**Computed Debye temperature, shear modulus, formation energy and density of states near the Fermi level for a set of crystals that contain chromium**

Here we look at 10 crystals that contain chromium. For each of them the table gives the Debye temperature, shear modulus, formation energy and density of states near the Fermi level, calculated with PBEsol in the unnamed code.

```
crystal           elastic Debye temperature (K)  shear modulus (GPa)  formation energy (eV/atom)  DOS within 0.2 eV of the Fermi level (states/eV per atom)
CsCr2P2 (I4/mmm)                            279                   25                     -0.3791                                                       0.58
Cr2Al (I4/mmm)                              601                  103                     -0.1177                                                       0.85
VCrNi8 (P4/m)                               529                  109                     -0.1129                                                       1.31
TiCrO3 (R3c)                                573                   67                     -2.4769                                                       0.52
CrNi4 (I4/m)                                547                  118                     -0.0293                                                       1.26
ZrCrN2 (P-3m1)                              707                  150                     -0.9566                                                       0.37
V2CrFe (Heusler)                            581                  118                     -0.1998                                                       0.51
CrMo3N4 (P-6m2)                             796                  227                     -0.5935                                                       0.51
CrMoCN (P-6m2)                              898                  258                     -0.3642                                                       0.37
Cr3B2 (P4/mbm)                              907                  217                     -0.4824                                                       0.76
```

Crystals with a higher shear modulus tend to have a higher Debye temperature as well. We should not read too much into this tendency. For CrNi4 the shear modulus is 118 GPa and for Cr2Al it is 103 GPa, so CrNi4 has the higher shear modulus. Its Debye temperature, however, is lower, at 547 K against 601 K. The tendency does not hold for VCrNi8 and TiCrO3 either. Of the two, VCrNi8 has the higher shear modulus, 109 GPa against 67 GPa for TiCrO3, while its Debye temperature, 529 K, is lower than the 573 K found for TiCrO3. Of all the crystals listed, CrMoCN has the highest shear modulus, at 258 GPa. The lowest shear modulus belongs to CsCr2P2, at 25 GPa.